Exercise: comparing Grüneisen parameter, volume per atom and entropy at 298 K across crystals that contain tungsten

Here we look at 6 crystals that contain tungsten. Their Grüneisen parameter, volume per atom and entropy at 298 K were calculated with PET-OMAD-S, using UPET, and are collected in the table.

```
crystal	structure	Grüneisen parameter at 300 K	volume per atom (Å³)	entropy at 298 K (J/(K·mol of atoms))
CuW	P4/nmm	1.92	13.862	35.09
HfWSi	Pnma	1.67	16.235	28.98
TaW3	Cmmm	1.64	16.120	34.61
VW3	Fm-3m	1.63	15.040	30.95
TiW2	I4/mmm	1.44	15.668	31.90
SrW2PbO8	I-4	1.21	14.638	26.05
```

The volume per atom ranges from 13.862 Å³ for CuW up to 16.235 Å³ for HfWSi. For this set, the volume per atom and the entropy at 298 K appear to be unrelated.